# Calculated longitudinal speed of sound, Poisson's ratio and bulk modulus of crystals of two elements

We calculated the longitudinal speed of sound, Poisson's ratio and bulk modulus of 9 crystals of two elements with r2SCAN as implemented in the unnamed plane-wave code, and the table that follows reports the values obtained. No calculation was needed for the mean atomic mass, which is obtained directly from the chemical formula.

```
crystal  structure  longitudinal speed of sound (km/s)  Poisson's ratio  bulk modulus (GPa)  mean atomic mass (u)
SiSn5        P-3m1                               4.026            0.251                  48                 103.6
CdTe     rock salt                               3.427            0.317                  54                 120.0
GeSe     rock salt                               4.739            0.190                  63                  75.8
GeS      rock salt                               5.563            0.196                  68                  52.3
InAs          Immm                               4.083            0.302                  71                  94.9
In2Ru       P4/mmm                               4.766            0.277                 116                 110.2
HfSi2         Cmcm                               5.757            0.204                 134                  78.2
Si3N4       P6_3/m                              11.593            0.280                 255                  20.0
TaB      rock salt                               6.080            0.236                 264                  95.9
```

On the whole, the bulk modulus is higher where the longitudinal speed of sound is higher, even if not every pair of crystals follows this pattern. One pair that departs from this trend is SiSn5 and CdTe. Although the longitudinal speed of sound of SiSn5 is higher (4.026 km/s compared with 3.427 km/s), its bulk modulus of 48 GPa is lower than the 54 GPa found for CdTe. The bulk modulus of TaB, 264 GPa, is the highest in the set, whereas that of SiSn5, 48 GPa, is the lowest.